This table holds calculated c-axis lattice thermal conductivity at 300 K, minimum optical phonon frequency and elastic constant C13 for 11 crystals that contain indium, obtained with PBEsol in VASP.

```json
[
  {"crystal": "InP", "structure": "wurtzite", "c-axis lattice thermal conductivity at 300 K (W/(m K))": 56, "min. optical phonon at Γ (cm⁻¹)": 51.94, "C13 (GPa)": 36.6},
  {"crystal": "GaIn2P3", "structure": "P3m1", "c-axis lattice thermal conductivity at 300 K (W/(m K))": 31, "min. optical phonon at Γ (cm⁻¹)": 46.78, "C13 (GPa)": 39.3},
  {"crystal": "Ga2InAsP2", "structure": "I-4m2", "c-axis lattice thermal conductivity at 300 K (W/(m K))": 25, "min. optical phonon at Γ (cm⁻¹)": 70.04, "C13 (GPa)": 53.9},
  {"crystal": "AlInO3", "structure": "R3m", "c-axis lattice thermal conductivity at 300 K (W/(m K))": 24, "min. optical phonon at Γ (cm⁻¹)": 179.89, "C13 (GPa)": 132.1},
  {"crystal": "Al3InP4", "structure": "P-4m2", "c-axis lattice thermal conductivity at 300 K (W/(m K))": 17, "min. optical phonon at Γ (cm⁻¹)": 75.96, "C13 (GPa)": 63.1},
  {"crystal": "Lu2InN3", "structure": "P-3m1", "c-axis lattice thermal conductivity at 300 K (W/(m K))": 11, "min. optical phonon at Γ (cm⁻¹)": 84.42, "C13 (GPa)": 94.3},
  {"crystal": "YInN2", "structure": "I4_1/amd", "c-axis lattice thermal conductivity at 300 K (W/(m K))": 9, "min. optical phonon at Γ (cm⁻¹)": 119.15, "C13 (GPa)": 124.5},
  {"crystal": "InPO4", "structure": "I4_1/amd", "c-axis lattice thermal conductivity at 300 K (W/(m K))": 9, "min. optical phonon at Γ (cm⁻¹)": 100.22, "C13 (GPa)": 126.5},
  {"crystal": "Ga3In2Sb5", "structure": "I-4m2", "c-axis lattice thermal conductivity at 300 K (W/(m K))": 7, "min. optical phonon at Γ (cm⁻¹)": 24.73, "C13 (GPa)": 35.7},
  {"crystal": "Al3GaIn2Sb6", "structure": "P3m1", "c-axis lattice thermal conductivity at 300 K (W/(m K))": 6, "min. optical phonon at Γ (cm⁻¹)": 25.95, "C13 (GPa)": 24.7},
  {"crystal": "ScAl2InN4", "structure": "R3m", "c-axis lattice thermal conductivity at 300 K (W/(m K))": 6, "min. optical phonon at Γ (cm⁻¹)": 122.53, "C13 (GPa)": 94.8}
]
```

Averaged over the 5 crystals that contain phosphorus, the c-axis lattice thermal conductivity at 300 K was 28 W/(m K), compared with 10 W/(m K) for the others. We saw no clear link between the c-axis lattice thermal conductivity at 300 K and the minimum optical phonon frequency of these crystals.